## Table of band gap, formation energy and volume per atom for crystals of four elements

The following values of band gap, formation energy and volume per atom were obtained from r2SCAN+rVV10 calculations in the unnamed code for 8 crystals of four elements. The mean atomic mass is not a result of the calculations, but follows directly from the formula.

| crystal | structure | band gap (eV) | formation energy (eV/atom) | mean atomic mass (u) | volume per atom (Å³) |
|---|---|---|---|---|---|
| In2CdSiO4 | P-3m1 | 0.0 | -1.28 | 54 | 14.36 |
| Re4Te3Se3S2 | P3m1 | 0.0 | -0.05 | 119 | 21.25 |
| ScNbGe2F6 | Amm2 | 0.0 | -2.39 | 40 | 14.50 |
| SnGeSiC | R3m | 0.0 | 0.25 | 58 | 17.40 |
| NbW2MoS8 | P-6m2 | 0.0 | -1.07 | 68 | 18.43 |
| SbAs5Te7Se2 | P3m1 | 0.1 | -0.02 | 103 | 27.65 |
| Ba2InSbO6 | P4/mmm | 0.4 | -2.43 | 61 | 14.30 |
| Cs3TlSn2Cl12 | P-4m2 | 3.0 | -1.74 | 70 | 29.28 |

The table shows a tendency for the mean atomic mass to be higher in crystals whose volume per atom is larger. The tendency does not hold for every pair. For ScNbGe2F6, the volume per atom is larger than for Ba2InSbO6 (14.50 Å³ and 14.30 Å³), but the mean atomic mass is lower (40 u and 61 u). Of all crystals listed, Cs3TlSn2Cl12 has the largest volume per atom (29.28 Å³), while Ba2InSbO6 has the smallest (14.30 Å³).